The electron affinity, mean nearest-neighbour distance and minimum direct gap of films that contain boron from calculation

The calculations used PBEsol as implemented in VASP 6.6.1. They were carried out for 9 films that contain boron. The table gives the resulting electron affinity, mean nearest-neighbour distance and minimum direct gap.

| crystal | crystal structure | film | electron affinity (eV) | mean nearest-neighbour distance (Å) | minimum direct gap (eV) |
|---|---|---|---|---|---|
| In2B2P3N(11-20) | – | 7 Å, N at the surface | 4.1 | 1.90 | 0.469 |
| AlB3PN3(010) | Cm | 5.6 Å | 3.7 | 1.55 | 1.666 |
| AlB3N4(11-20) | P3m1 | 4.0 Å | 3.6 | 1.52 | 1.788 |
| B10As2P3N5(11-20) | – | 7 Å, As at the surface | 4.6 | 1.64 | 0.806 |
| Al2GaB3N6(10-10) | P31m | 12.8 Å | 2.5 | 1.61 | 2.430 |
| ScBN2(11-20) | P3m1 | 6.1 Å | 1.5 | 1.61 | 1.209 |
| GaBSbN(11-20) | R3m | 3.5 Å | 3.5 | 1.73 | 1.549 |
| AlBSbN(11-20) | R3m | 6.8 Å | 4.1 | 1.77 | 0.376 |
| In2B2AsP3(11-20) | – | 7 Å, As at the surface | 4.4 | 2.10 | 0.733 |

In2B2AsP3(11-20) has the largest mean nearest-neighbour distance of the table, 2.10 Å. AlB3N4(11-20) has the smallest, 1.52 Å. Where the mean nearest-neighbour distance is larger, the minimum direct gap is mostly smaller. In2B2AsP3(11-20) and AlBSbN(11-20) go against this tendency. In2B2AsP3(11-20) has the larger mean nearest-neighbour distance, 2.10 Å against 1.77 Å. Yet its minimum direct gap is larger, 0.733 eV against 0.376 eV.